### Drude plasma energy, transverse speed of sound and bulk modulus for a set of crystals that contain carbon

The table below lists the Drude plasma energy, transverse speed of sound and bulk modulus of 20 crystals that contain carbon. I calculated all values with r2SCAN in the unnamed plane-wave code.

```
crystal           Drude plasma energy (eV)  transverse speed of sound (km/s)  bulk modulus (GPa)
LaRuC (P4/nmm)                         3.3                             2.081                  65
Ti3AlC (Pm-3m)                         3.2                             5.072                 163
Zr2BC (P-3m1)                          4.9                             4.214                 193
Ti2Mo2CN (I-4m2)                       3.4                             3.436                 195
TaSiC2 (P-4m2)                         4.6                             2.979                 205
Hf2CO (P-3m1)                          3.0                             3.115                 220
Nb2C (CdI2 type)                       3.1                             3.661                 233
ZrTiC2 (P4/mmm)                        3.3                             5.521                 238
HfC (rock salt)                        3.7                             3.920                 246
ZrHf2C2N (P-3m1)                       5.3                             4.212                 249
TaNbC (P3m1)                           3.4                             3.404                 252
HfTi2C3 (P-3m1)                        3.8                             4.891                 253
TiC (rock salt)                        3.8                             6.279                 263
TiNb2C3 (P-3m1)                        6.2                             5.529                 294
NbWC (Pmn2_1)                          5.2                             3.602                 297
VWC (Pmn2_1)                           4.9                             3.726                 303
NbC (rock salt)                        7.7                             5.229                 313
TiTaCN (P4/mmm)                        7.7                             4.492                 316
Ta2NbC3 (I4/mmm)                       7.1                             4.416                 329
TaMo2C2N (P-3m1)                       6.0                             3.719                 335
```

The bulk modulus of ZrHf2C2N (249 GPa) is close to that of TaNbC (252 GPa). Their Drude plasma energies, 5.3 eV and 3.4 eV, differ clearly. I see a tendency for bulk modulus and Drude plasma energy to go up together, with some exceptions. Compare TaNbC with Zr2BC: with bulk modulus values of 252 GPa and 193 GPa, the bulk modulus of TaNbC is higher. Its Drude plasma energy, however, is lower, at 3.4 eV against 4.9 eV. Hf2CO and LaRuC likewise go against the trend. I get 220 GPa and 65 GPa for the bulk modulus of Hf2CO and LaRuC, so Hf2CO has the higher bulk modulus. Its Drude plasma energy, however, is lower: 3.0 eV for Hf2CO and 3.3 eV for LaRuC.